# Values of density and mean nearest-neighbour distance in a set of crystals of space group P2/m that contain platinum

For 17 crystals of space group P2/m that contain platinum, the density and mean nearest-neighbour distance were calculated with MACE-MPA-0 using MACE 0.3.16, and the results are collected below. The mean atomic mass was obtained from the formula of each crystal, not calculated.

| crystal | mean atomic mass (u) | density (g/cm³) | mean nearest-neighbour distance (Å) |
|---|---|---|---|
| ZrPtAs2Cl2 | 85 | 6.08 | 2.5249 |
| HfPtP2Cl2 | 84 | 6.91 | 2.4027 |
| HfPtTe2Se2 | 131 | 7.86 | 2.6692 |
| PtSnTe4 | 137 | 8.06 | 2.7819 |
| Co2NiPtO4 | 54 | 8.50 | 1.9382 |
| Nb12AlAgPt2 | 102 | 9.63 | 2.6531 |
| Pt3RhO8 | 68 | 10.21 | 2.0134 |
| ZnCoPt2O4 | 72 | 10.71 | 1.9533 |
| Fe2Ni2PdPt | 88 | 11.14 | 2.5317 |
| Fe2CoPt | 91 | 11.75 | 2.6086 |
| Ni3Pt | 93 | 12.31 | 2.4972 |
| FeNiPdPt | 104 | 12.45 | 2.6616 |
| Co4CuPdPt2 | 99 | 12.60 | 2.6080 |
| MnFe3NiPt3 | 108 | 13.14 | 2.6048 |
| Fe2NiPt3 | 126 | 15.07 | 2.6648 |
| AgAuPt2 | 174 | 17.45 | 2.8124 |
| PtIr3 | 193 | 21.08 | 2.6781 |

Across the table, a larger mean nearest-neighbour distance and a higher mean atomic mass generally occur together. Nb12AlAgPt2 runs against this trend: its mean nearest-neighbour distance is larger than that of MnFe3NiPt3 (2.6531 Å against 2.6048 Å), yet its mean atomic mass is lower (102 u against 108 u). AgAuPt2 has the largest mean nearest-neighbour distance (2.8124 Å) and Co2NiPtO4 the smallest mean nearest-neighbour distance (1.9382 Å).